### Calculated effective electron mass and minimum direct gap for crystals of three elements

We calculate the effective electron mass and minimum direct gap of 7 crystals of three elements with rSCAN, using GPAW 26.7.0, and collect the results below. Before these runs, r2SCAN+D3(BJ) relaxes each crystal structure. The formula alone sets the mean atomic mass, so this column is not a calculated result.

| crystal | structure | electron mass (mₑ) | mean atomic mass (u) | minimum direct gap (eV) |
|---|---|---|---|---|
| BiClO | P4/nmm | 0.36 | 87 | 3.4 |
| ScAlSe3 | P3m1 | 0.59 | 62 | 1.8 |
| Al2TeSe | R3m | 0.39 | 65 | 1.8 |
| Al2TeSe | P-6m2 | 0.56 | 65 | 1.6 |
| Ga2TeSe | R3m | 0.14 | 87 | 0.9 |
| In2TeSe | P6_3mc | 0.10 | 109 | 0.5 |
| In2TeSe | R3m | 0.10 | 109 | 0.5 |

The effective electron mass decreases step by step along Al2TeSe (R3m) 0.39 mₑ, Ga2TeSe 0.14 mₑ, In2TeSe (R3m) 0.10 mₑ, where only one element moves down its group. A higher mean atomic mass usually goes with a smaller effective electron mass in this set. The mean effective electron mass is 0.51 mₑ over the 3 crystals that contain aluminium and 0.17 mₑ over the others.